The table lists density and bulk modulus for 9 crystals of three elements. All values were calculated with LDA in VASP 6.6.1.

| crystal | density (g/cm³) | bulk modulus (GPa) |
|---|---|---|
| Mg3Te2Se (P3m1) | 3.8 | 41.8 |
| RbAg3Cl4 (Pm-3m) | 5.2 | 49.3 |
| MgHgSe2 (P3m1) | 5.9 | 53.2 |
| ZrMoSi2 (Pmm2) | 6.4 | 165.0 |
| NiIrSi4 (P4/mmm) | 7.2 | 187.6 |
| Ba2Pt3O8 (R-3m) | 8.3 | 127.6 |
| Fe3Co2Ni (P4/mmm) | 9.0 | 240.6 |
| CdHg3Te4 (Pm-3m) | 9.6 | 65.5 |
| AlOs2Mo (Heusler) | 14.9 | 314.4 |

The bulk modulus and the density tend to rise together. The tendency does not hold for NiIrSi4 and CdHg3Te4. NiIrSi4 has a higher bulk modulus (187.6 GPa vs. 65.5 GPa). Its density is nonetheless lower (7.2 g/cm³ vs. 9.6 g/cm³). For the bulk modulus, Mg3Te2Se marks the low end of the table and AlOs2Mo the high end.

The volumes here come from LDA. They are usually slightly smaller than measured, so the densities are slightly high.